**Calculated maximum zone-centre phonon frequency without LO shift, bulk modulus and mean nearest-neighbour distance of crystals of three elements**

The table that follows reports the maximum zone-centre phonon frequency without LO shift, bulk modulus and mean nearest-neighbour distance of 11 crystals of three elements, each calculated with PET-OMat-S in UPET.

```
crystal      structure  max. phonon at Γ, no LO shift (cm⁻¹)  bulk modulus (GPa)  mean nearest-neighbour distance (Å)
CrWB8             C2/m                                855.89               263.4                                1.840
PtSnO2            R-3m                                477.34               110.7                                2.084
Zr3VB4              Pm                                751.71               179.4                                2.121
HfTa2N3          P-6m2                                462.70               289.2                                2.253
Ni6SiGe2           P-6                                378.17               174.8                                2.362
NiRuGe2           P2_1                                278.02               154.2                                2.450
TiW3Si8           Immm                                404.30               195.4                                2.622
TaNbAs2           Imm2                                270.86               168.3                                2.629
VOsSb     half-Heusler                                195.82               142.4                                2.635
FeNiSn2         P6/mmm                                261.69                97.5                                2.652
SrTiGa4         P6/mmm                                252.01                57.0                                2.689
```

There is a broad tendency for the bulk modulus to be higher in crystals whose maximum zone-centre phonon frequency without LO shift is higher. An exception is PtSnO2: its maximum zone-centre phonon frequency without LO shift is higher than that of Ni6SiGe2 (477.34 cm⁻¹ against 378.17 cm⁻¹), yet its bulk modulus is lower (110.7 GPa against 174.8 GPa). Zr3VB4 and HfTa2N3 likewise do not follow the pattern: with a maximum zone-centre phonon frequency without LO shift of 751.71 cm⁻¹, Zr3VB4 lies above HfTa2N3 at 462.70 cm⁻¹, but the bulk modulus of Zr3VB4, 179.4 GPa, is lower than the 289.2 GPa found for HfTa2N3. Among these crystals, HfTa2N3 has the highest bulk modulus at 289.2 GPa, while SrTiGa4 has the lowest at 57.0 GPa.